# Formation energy and density of states near the Fermi level in a set of crystals of four elements

The table below lists the formation energy and density of states near the Fermi level of 17 crystals of four elements, all calculated with PBE+D3(BJ) in Quantum ESPRESSO.

| crystal | structure | formation energy (eV/atom) | DOS within 0.2 eV of the Fermi level (states/eV per atom) |
|---|---|---|---|
| GaBSbN | P-6m2 | 0.62 | 0.06 |
| Sr2CuI2O2 | I4/mmm | −1.92 | 0.15 |
| Tl2GePbTe2 | R3m | 0.10 | 0.16 |
| GaSb3Te5S | R3m | −0.15 | 0.16 |
| GaB3AsN3 | Pmm2 | 0.09 | 0.17 |
| GaSbTeSe2 | Cm | −0.27 | 0.18 |
| LiGaSeS | P3m1 | −0.70 | 0.19 |
| GaSbTe2Se | R3m | −0.21 | 0.19 |
| InB3AsN3 | Pmm2 | 0.13 | 0.20 |
| GaCuSb2Se5 | P3m1 | −0.26 | 0.20 |
| Sn2TeSeS2 | P3m1 | −0.35 | 0.24 |
| AlAuSeO | R3m | −1.06 | 0.28 |
| GaAgSeS | P-6m2 | −0.11 | 0.39 |
| LiGaSeS | P-6m2 | −0.46 | 0.40 |
| GaCuSeS | P-6m2 | −0.22 | 0.42 |
| InAuAsCl | P3m1 | −0.12 | 0.45 |
| AgBiNF | P3m1 | 0.10 | 0.51 |

The formation energy does not follow the density of states near the Fermi level in any obvious direction for this set.

Calculations of this kind do not show whether all of these crystals can actually be made, and some of them exist only on paper.